Values of electron affinity, minimum direct gap and ionisation energy in films that contain indium

All values in the table were calculated with PW91 using GPAW. They cover the electron affinity, minimum direct gap and ionisation energy of 13 films that contain indium. Structure relaxation was done separately, with PBE, before these calculations.

```
crystal           crystal structure                     film  electron affinity (eV)  minimum direct gap (eV)  ionisation energy (eV)
In2SbP(110)                       –   8 Å, Sb at the surface                   3.708                    0.624                     4.3
NbInO4(001)                    P2/c                    5.2 Å                   4.679                    2.542                     7.0
In2AsP(11-20)                   R3m                    8.6 Å                   4.142                    0.973                     5.1
In2BiAs(110)                      –  10 Å, As at the surface                   4.464                    0.187                     4.7
GaInSbAs(11-20)                P3m1                    4.4 Å                   3.566                    1.521                     5.1
InSb(110)               zinc blende                   18.8 Å                   4.109                    0.273                     4.4
In2BiSb(11-20)                  R3m                    4.8 Å                   3.518                    1.264                     4.5
GaInAsP(010)                 Pmc2_1                    7.2 Å                   3.850                    1.176                     4.9
InN(11-20)                 wurtzite                    3.6 Å                   4.455                    1.280                     5.5
GaIn2As2P(100)                 Imm2                    8.4 Å                   4.057                    0.980                     5.0
InBi(110)                         –  10 Å, Bi at the surface                   4.039                    0.192                     4.2
InP(110)                          –    8 Å, P at the surface                   4.093                    1.192                     5.3
AlIn2AsP2(11-20)               P3m1                   10.4 Å                   4.074                    1.277                     5.2
```

Of all entries, the ionisation energy is highest for NbInO4(001), at 7.0 eV, and lowest for InBi(110), at 4.2 eV. Where the ionisation energy is higher, the minimum direct gap is usually larger too. In2AsP(11-20) has a higher ionisation energy than In2BiSb(11-20), 5.1 eV against 4.5 eV, but a smaller minimum direct gap, 0.973 eV against 1.264 eV. This runs against the trend. The 3 crystals that contain bismuth have a mean ionisation energy of 4.5 eV. For the others, the mean is 5.2 eV.